Crystals that contain aluminium and their computed volume per atom and formation energy

Here is what I got for 9 crystals that contain aluminium. The table lists their volume per atom and formation energy, all calculated with SCAN in VASP.

```
crystal      structure  volume per atom (Å³)  formation energy (eV/atom)
AlH2F           P4/mmm                  10.2                      -1.313
LiAl2Ni        Heusler                  12.3                      -0.534
Hf3Al2W3C4        P3m1                  13.2                      -0.491
YAl3In4N8           Cm                  13.7                      -0.811
LiAl2Pd        Heusler                  13.7                      -0.783
Hf2Al3Pd          R-3m                  16.6                      -0.715
Nb3Al            Pm-3n                  17.2                      -0.225
Nb6AlSn           Pm-3                  17.8                      -0.237
AlGa2In3Sb6       P31m                  31.8                      -0.145
```

As a rough trend, the entries with a higher formation energy also have a larger volume per atom. One case that doesn't fit is LiAl2Ni compared with YAl3In4N8. The formation energy of LiAl2Ni is -0.534 eV/atom and that of YAl3In4N8 is -0.811 eV/atom, but the volume per atom of LiAl2Ni (12.3 Å³) is smaller than the 13.7 Å³ of YAl3In4N8.